### Calculated band gaps of crystals of space group P31m

This page collects calculated band gaps for 15 crystals of space group P31m. The calculations used PBEsol as implemented in Quantum ESPRESSO 7.5. The column for mean atomic mass is taken from the formula of each crystal rather than calculated.

```
crystal       band gap (eV)  mean atomic mass (u)
Sc2Ga3InN6             1.93                  41.5
YSc3In2B3N9            1.89                  34.0
Sc3AlIn2N6             1.61                  39.6
ScIn2B3N6              1.60                  32.6
YSc3Al3In2N9           1.57                  36.7
Ga6AsN5                0.99                  46.9
Sc5AlN6                0.60                  28.0
Ga5BAs6                0.36                  67.4
Zr3Hf3CN5              0.00                  74.3
Ga3B2SbAs3N3           0.00                  51.6
GaIn5As2N4             0.00                  70.8
Ta4CN                  0.00                 125.0
Zr2Hf3TiC3N3           0.00                  70.3
In6Sb5N                0.00                 109.3
ZrHf3Ti2C3N3           0.00                  66.7
```

The band gap and the mean atomic mass tend to move in opposite directions: where the band gap is larger, the mean atomic mass is usually lower. Compare Sc2Ga3InN6 and Sc5AlN6: the band gap of Sc2Ga3InN6 is larger (1.93 eV against 0.60 eV), while its mean atomic mass of 41.5 u is higher than the 28.0 u of Sc5AlN6. The 6 crystals that contain scandium have a mean band gap of 1.53 eV, the others one of 0.15 eV.